## Computed values of density, formation energy and volume per atom for crystals of space group P-6m2 that contain bromine

The following table holds calculated density, formation energy and volume per atom for 10 crystals of space group P-6m2 that contain bromine. The calculations used PBEsol and were run in CP2K 2026.2.

| crystal | density (g/cm³) | formation energy (eV/atom) | volume per atom (Å³) |
|---|---|---|---|
| Ni2PBr | 6.4 | -0.25 | 14.9 |
| Ag3IBr2 | 6.7 | -0.33 | 25.1 |
| K3IBr2 | 2.9 | -1.79 | 38.3 |
| TaCu2BrN2 | 8.9 | -0.24 | 12.9 |
| NbCu2BrN2 | 7.0 | -0.21 | 13.0 |
| Ni2BrN | 7.2 | 0.39 | 12.2 |
| Cu2PBrN2 | 6.3 | 0.62 | 11.8 |
| Ni2AsBr | 7.1 | -0.10 | 16.0 |
| In3IBr2 | 4.9 | -0.67 | 35.9 |
| Ni2SbBr | 7.6 | -0.01 | 17.5 |

As a tendency, the formation energy is lower in those crystals whose volume per atom is larger. Compare Ni2SbBr and TaCu2BrN2: the first has the larger volume per atom, 17.5 Å³ against 12.9 Å³, but its formation energy is higher, -0.01 eV/atom against -0.24 eV/atom. For Ni2PBr -0.25 eV/atom, Ni2AsBr -0.10 eV/atom, Ni2SbBr -0.01 eV/atom, the formation energy increases each time the changing element is replaced by the one below it in the group. Of the crystals in the table, Cu2PBrN2 has the highest formation energy, 0.62 eV/atom, and K3IBr2 the lowest formation energy, -1.79 eV/atom. Averaged over the 3 crystals that contain iodine, the formation energy is -0.93 eV/atom. Over the remaining crystals it is 0.03 eV/atom.